## Point defects in crystals that contain tellurium: calculated change in volume per atom and distance to the site's neighbours

For 18 point defects in crystals that contain tellurium I computed the change in volume per atom and distance to the site's neighbours with r2SCAN. The calculations were carried out in GPAW 26.7.0, and the table summarizes the results.

```
crystal      crystal structure                      defect  change in volume (%)  mean distance to neighbours (Å)
ReMoTe2S2                 Imm2                       25% P                  0.08                           2.3619
Ti4TeS3                  P-6m2                       25% W                 -1.41                           2.4503
Rb2TeSe4                  C2/m                      25% Nb                  2.88                           2.5098
ZnHgTeS                    R3m  Li-doped, cell of 28 atoms                 -1.68                           2.5490
Zn2TeSe                   P3m1                      25% Al                  3.56                           2.5777
Zn2Cd2TeS3                P3m1                    12.5% In                  2.59                           2.6267
Cd2HgTe2Se                P3m1                      25% As                 -3.99                           2.6333
NaAuTe                P6_3/mmc  Zn-doped, cell of 24 atoms                 -1.69                           2.6980
ZnCdTe2                    R3m                      25% Al                 -0.17                           2.7125
Hg4Te3Se                 P-43m                    16.7% Sb                 -0.71                           2.7347
CdTe                  wurtzite                      25% Al                 -2.02                           2.7460
HgZnTe2                  P-4m2                      25% Bi                  1.24                           2.7720
HgCdTe2                  P-4m2                      25% In                  2.27                           2.8778
Zn3Hg3TeSe5               P3m1                      20% Bi                  3.11                           2.8889
Zn4Hg2TeSe5               P3m1                      25% Tl                  1.53                           2.9022
Mg2ZnCdTe4                  Cm                      25% In                  2.27                           2.9471
CdPbTeS                    R3m  Bi-doped, cell of 28 atoms                  0.33                           3.0528
Ge2TeSe                    R3m  Br-doped, cell of 28 atoms                 -1.16                           3.1197
```

Of the crystals in the table, Zn2TeSe with 25% Al has the largest change in volume per atom, 3.56 %, and Cd2HgTe2Se with 25% As has the smallest, -3.99 %. Knowing the change in volume per atom of a crystal here gives no clear indication of its distance to the site's neighbours.